Density, formation energy and mean nearest-neighbour distance in crystals of space group P2_1/m

We calculated the density, formation energy and mean nearest-neighbour distance of 12 crystals of space group P2_1/m. The method was r2SCAN. The program was VASP 6.6.1. The results are collected in the table below. The mean atomic mass was not computed by the program. It is simply worked out from the formula.

<table>
<tr><th>crystal</th><th>mean atomic mass (u)</th><th>density (g/cm³)</th><th>formation energy (eV/atom)</th><th>mean nearest-neighbour distance (Å)</th></tr>
<tr><td>RbGeCl3</td><td>53</td><td>2.83</td><td>-1.498</td><td>2.5375</td></tr>
<tr><td>SiGe2P4</td><td>42</td><td>3.09</td><td>0.197</td><td>2.2777</td></tr>
<tr><td>TiVSi4</td><td>35</td><td>4.33</td><td>-0.394</td><td>2.4657</td></tr>
<tr><td>ZrTi3Si4</td><td>43</td><td>4.64</td><td>-0.819</td><td>2.5027</td></tr>
<tr><td>GeSn2As4</td><td>87</td><td>4.71</td><td>0.168</td><td>2.5394</td></tr>
<tr><td>Ba2HI2F</td><td>91</td><td>5.20</td><td>-2.410</td><td>2.9861</td></tr>
<tr><td>Ge3C</td><td>57</td><td>5.45</td><td>0.845</td><td>2.1183</td></tr>
<tr><td>Cd2SnS3</td><td>73</td><td>5.62</td><td>-0.608</td><td>2.7416</td></tr>
<tr><td>HfTi3Si4</td><td>54</td><td>5.88</td><td>-0.800</td><td>2.4968</td></tr>
<tr><td>HfNbSiGe</td><td>93</td><td>9.24</td><td>-0.614</td><td>2.5679</td></tr>
<tr><td>TaNb3N4</td><td>64</td><td>9.89</td><td>-1.168</td><td>2.1370</td></tr>
<tr><td>RuMo3</td><td>97</td><td>10.52</td><td>0.248</td><td>2.6494</td></tr>
</table>

A pattern appears when we sort by mean atomic mass. As the mean atomic mass becomes higher, the mean nearest-neighbour distance mostly becomes larger. Some crystals may break the pattern. The trend has exceptions, and TaNb3N4 and ZrTi3Si4 are one example. TaNb3N4 has a higher mean atomic mass than ZrTi3Si4 (64 u versus 43 u). Still, the mean nearest-neighbour distance of TaNb3N4 is smaller (2.1370 Å versus 2.5027 Å). Which crystal has the largest mean nearest-neighbour distance? The answer is Ba2HI2F, with 2.9861 Å. The smallest mean nearest-neighbour distance is found for Ge3C, with 2.1183 Å.